This table holds formation energy, lattice parameter b and lattice parameter c for 6 crystals of space group Pm that contain tellurium, all calculated in SIESTA 5.4.2 at the PBEsol+D3(BJ) level.

\begin{tabular}{lrrr}
\hline
crystal & formation energy (eV/atom) & b (Å) & c (Å) \\
\hline
Sb2As2Te5Se & -0.0720 & 4.107 & 9.7749 \\
MgCd5Te6 & -0.3055 & 4.556 & 11.4716 \\
MgCd2Te3 & -0.3932 & 4.555 & 11.4552 \\
Ga2In2TeSe3 & -0.4160 & 3.930 & 8.4218 \\
In4TeSe2S & -0.4317 & 4.038 & 8.6012 \\
Mg5CdTe6 & -0.6611 & 4.544 & 11.3844 \\
\hline
\end{tabular}

At the top of the lattice parameter c range is MgCd5Te6 with 11.4716 Å. At the bottom is Ga2In2TeSe3 with 8.4218 Å. The ranking by lattice parameter b matches the ranking by lattice parameter c entry for entry. Averaged over the 3 crystals that contain selenium, lattice parameter c is 8.9326 Å. Over the remaining crystals it is 11.4371 Å.